# Calculated band gaps for crystals that contain zirconium

This page collects the calculated band gaps of 11 crystals that contain zirconium, obtained with AM05 in SIESTA. All crystal structures had been relaxed with another method, PBE, before these runs. Mean atomic masses come from the formulas, not from the calculations.

| crystal | structure | band gap (eV) | mean atomic mass (u) |
|---|---|---|---|
| Zr3HfO8 | Pmm2 | 4.01 | 48 |
| ZrO2 | I4_1/amd | 3.73 | 41 |
| ZrO2 | Pca2_1 | 3.70 | 41 |
| Ba2ZrTiO6 | P4/mmm | 2.13 | 51 |
| Sr2ZrTiO6 | P4/mmm | 1.73 | 41 |
| Ca2ZrTiO6 | P4/mmm | 1.54 | 32 |
| Zr2TiSiO8 | Cmmm | 1.50 | 32 |
| BaZrS3 | Pnma | 0.93 | 65 |
| Mg2ZrTiO6 | P4/mmm | 0.58 | 28 |
| ZrTi2N3 | Immm | 0.00 | 38 |
| Zr2Fe3Ge | P6_3/mmc | 0.00 | 70 |

No clear trend connects mean atomic mass with band gap in this table. Mean band gap: 2.36 eV for the 8 crystals that contain oxygen, 0.31 eV for the others.